**Computed band gap and effective electron mass, crystals of space group Imma**

For 6 crystals of space group Imma, the band gap and effective electron mass below were calculated with PBE in GPAW. The structures had been relaxed beforehand with a different method, PBEsol. The formula alone fixes the mean atomic mass, so it is not a result of the calculations.

| crystal | band gap (eV) | electron mass (mₑ) | mean atomic mass (u) |
|---|---|---|---|
| Pb4SeS3 | 0.309 | 0.1 | 125 |
| ZnCdGeO4 | 0.849 | 0.2 | 45 |
| BaZrPb2O7 | 0.646 | 0.3 | 69 |
| ZnCdSiO4 | 1.593 | 0.3 | 39 |
| ZnAlGaO4 | 3.264 | 0.3 | 32 |
| PtSnS4 | 0.777 | 0.5 | 74 |

As a tendency, the mean atomic mass is lower where the band gap is larger. PtSnS4 and BaZrPb2O7 go against it. Although the band gap of PtSnS4 (0.777 eV) is larger than that of BaZrPb2O7 (0.646 eV), its mean atomic mass (74 u) is higher than the 69 u of BaZrPb2O7. Averaged over the 3 crystals that contain zinc, the band gap is 1.902 eV, against 0.577 eV for the others. The band gap ranges from 0.309 eV for Pb4SeS3 to 3.264 eV for ZnAlGaO4.